Minimum direct gap, electron affinity, mean nearest-neighbour distance and ionisation energy across single layers that contain sulfur

Below are 11 single layers that contain sulfur with their minimum direct gap, electron affinity, mean nearest-neighbour distance and ionisation energy, all computed at the r2SCAN+D3(BJ)-ATM level using the unnamed code.

\begin{tabular}{lrrrr}
\hline
crystal & minimum direct gap (eV) & electron affinity (eV) & mean nearest-neighbour distance (Å) & ionisation energy (eV) \\
\hline
CaBiS2F & 1.0 & 4.02 & 2.495 & 5.0 \\
WS2 & 2.0 & 3.97 & 2.406 & 5.9 \\
ZrHfS4 & 1.6 & 5.21 & 2.547 & 6.7 \\
ZrHfSn2S8 & 1.9 & 5.26 & 2.539 & 6.9 \\
SnS2 & 2.2 & 5.14 & 2.570 & 7.1 \\
BiSbS3 & 1.6 & 5.02 & 2.606 & 6.1 \\
ZrS3 & 1.5 & 4.79 & 2.337 & 6.3 \\
Li3AlGa2S6 & 3.3 & 4.06 & 2.319 & 7.3 \\
HfTeS & 0.9 & 4.59 & 2.659 & 4.8 \\
NbReMoS6 & 1.4 & 4.61 & 2.399 & 5.8 \\
WSeS & 1.8 & 3.75 & 2.450 & 5.6 \\
\hline
\end{tabular}

On the whole, entries whose minimum direct gap is larger also show a higher ionisation energy. Compare WS2 and ZrHfS4: WS2 has the larger minimum direct gap, 2.0 eV against 1.6 eV, yet its ionisation energy of 5.9 eV is lower than the 6.7 eV found for ZrHfS4. Of all entries, Li3AlGa2S6 has the largest minimum direct gap, at 3.3 eV, and HfTeS the smallest, at 0.9 eV.